For 10 crystals that contain chlorine, the band gaps given in the table were obtained from PW91 calculations performed with Quantum ESPRESSO 7.5. The crystal structures used in these calculations had previously been relaxed at the PBE level. The mean atomic mass is not a calculated result but follows directly from the chemical formula.

```
crystal    structure  band gap (eV)  mean atomic mass (u)
CaCl2         rutile          5.321                 36.99
SrCl2         rutile          5.280                 52.84
SrMgCl4       Cmc2_1          4.902                 42.29
MgCl2         rutile          4.516                 31.74
KLiICl           R3m          3.672                 52.10
PbCl2         rutile          3.102                 92.70
ZnCl2         rutile          2.933                 45.43
ScAlBr5Cl         P1          2.094                 63.36
Hg2BiCl          R3m          0.000                161.40
Cd2AsCl         P3m1          0.000                 83.80
```

Across the table, the mean atomic mass generally runs opposite to the band gap: where the band gap is larger, the mean atomic mass is usually lower. For SrCl2 and MgCl2 the tendency does not hold. With 5.280 eV, the band gap of SrCl2 is larger than the 4.516 eV of MgCl2, yet its mean atomic mass, 52.84 u, is higher than 31.74 u.

Another case of this kind is PbCl2, whose band gap of 3.102 eV exceeds the 2.094 eV of ScAlBr5Cl, yet whose mean atomic mass of 92.70 u is higher than the corresponding 63.36 u. The band gap shows no monotonic trend along the series MgCl2 4.516 eV, CaCl2 5.321 eV, SrCl2 5.280 eV, where only one element changes, moving down its group.